**Effective electron mass and band gap of crystals of space group Amm2**

The following table gives effective electron mass and band gap for 10 crystals of space group Amm2, as calculated by GPAW at the LDA level. The calculations use structures previously relaxed with r2SCAN. Mean atomic masses are obtained from the formulas and are independent of the calculations.

\begin{tabular}{lrrr}
\hline
crystal & mean atomic mass (u) & electron mass (mₑ) & band gap (eV) \\
\hline
Al4Sb3As & 68.5 & 0.09 & 0.40 \\
Al8Sb6AsP & 65.8 & 0.14 & 0.67 \\
Al4AsP3 & 34.5 & 0.30 & 1.27 \\
NaLiMg2F6 & 19.3 & 0.57 & 6.90 \\
Sc2AlGaAs4 & 60.8 & 0.40 & 0.46 \\
Ga4As3P & 66.8 & 0.04 & 0.58 \\
GaIn3P4 & 67.3 & 0.04 & 0.38 \\
Al4SbAs3 & 56.8 & 0.12 & 0.68 \\
HfTiAl4O10 & 30.9 & 3.84 & 3.12 \\
AlGa2InP4 & 50.6 & 0.19 & 1.19 \\
\hline
\end{tabular}

A higher mean atomic mass mostly goes with a smaller effective electron mass. Sc2AlGaAs4 and AlGa2InP4 do not follow this tendency. The mean atomic mass of Sc2AlGaAs4 is higher (60.8 u vs. 50.6 u), yet its effective electron mass is larger than that of AlGa2InP4 (0.40 mₑ vs. 0.19 mₑ). With LDA, calculated band gaps tend to be smaller than those measured.